The table below gives the electronic permittivity and birefringence of 10 crystals of three elements. All values were obtained from PBEsol calculations carried out in VASP.

| crystal | electronic relative permittivity | birefringence, extraordinary less ordinary index |
|---|---|---|
| Ca4Cl5F3 (P-43m) | 2.9 | 0.0000 |
| BaSr2O3 (P-3m1) | 4.1 | -0.0025 |
| CaClF (P4/nmm) | 3.1 | -0.0316 |
| Mg3CdO4 (P-43m) | 3.7 | 0.0000 |
| Na3LiO2 (Pn-3m) | 3.2 | 0.0000 |
| Mg4Se3S (P-6m2) | 5.0 | 0.1818 |
| Mg3Te2Se (I-4m2) | 5.4 | 0.0037 |
| Ca3PCl3 (Pm-3m) | 4.7 | 0.0000 |
| HfSi2N4 (I-42d) | 6.5 | -0.1166 |
| Cs2TeI6 (Fm-3m) | 5.9 | 0.0000 |

We find no evident correlation between the birefringence and the electronic permittivity across these crystals.